## Table of effective hole mass and band gap for crystals of space group Pmm2

Listed here are effective hole mass and band gap for 8 crystals of space group Pmm2. They were obtained from calculations with VASP 6.6.1 at the PBE level. All calculations used geometries relaxed beforehand with PBEsol.

```
crystal,hole mass (mₑ),band gap (eV)
CsLiTa2O6,1.46,2.80
BaZr2PbO6,0.72,3.40
LaTaSn2O6,0.68,1.06
HfSnPb2O6,0.65,2.43
TiSnPb2O6,0.57,2.20
Mg3HgTe3S,0.33,1.16
Zn4TeSe2S,0.25,1.16
Zn3HgTe3S,0.14,0.59
```

CsLiTa2O6 has the largest effective hole mass in this set (1.46 mₑ). The smallest value is that of Zn3HgTe3S (0.14 mₑ). The band gap and the effective hole mass broadly rise together: a larger band gap usually comes with a larger effective hole mass.

A counterexample is TiSnPb2O6 against LaTaSn2O6: its band gap is larger (2.20 eV against 1.06 eV), but its effective hole mass of 0.57 mₑ is smaller than the 0.68 mₑ of LaTaSn2O6. Splitting the table by whether the crystals contain sulfur gives mean effective hole masses of 0.24 mₑ for those 3 crystals and 0.82 mₑ for the others.

These calculations do not establish whether all of these crystals can be made. Some exist only on paper.